**Crystals of three elements: calculated densities of states near the Fermi level**

Calculations with HSE06 in the unnamed plane-wave code have given us the densities of states near the Fermi level of 8 crystals of three elements, which are set out in the table below. The structures used here were relaxed beforehand with PBEsol. The column for mean atomic mass is derived from the formulas alone and required no calculation.

```
crystal   structure  DOS within 0.2 eV of the Fermi level (states/eV per atom)  mean atomic mass (u)
HfGeTe       P4/nmm                                                       0.15                126.24
Lu2Y2O       P4/mmm                                                       0.94                108.75
RuW3N4         P3m1                                                       0.48                 88.58
TiTa3N4       P-6m2                                                       0.31                 80.84
BaCo2Ge2     I4/mmm                                                       0.21                 80.09
NbNiGe2      P4/nmm                                                       0.29                 74.21
VMoN2          Pnnm                                                       0.37                 43.73
CaCo2Si2     I4/mmm                                                       0.24                 42.82
```

As far as this table shows, the mean atomic mass and the density of states near the Fermi level vary independently of each other. Of all the entries, Lu2Y2O shows the highest density of states near the Fermi level, namely 0.94 states/eV per atom, and HfGeTe the lowest, namely 0.15 states/eV per atom.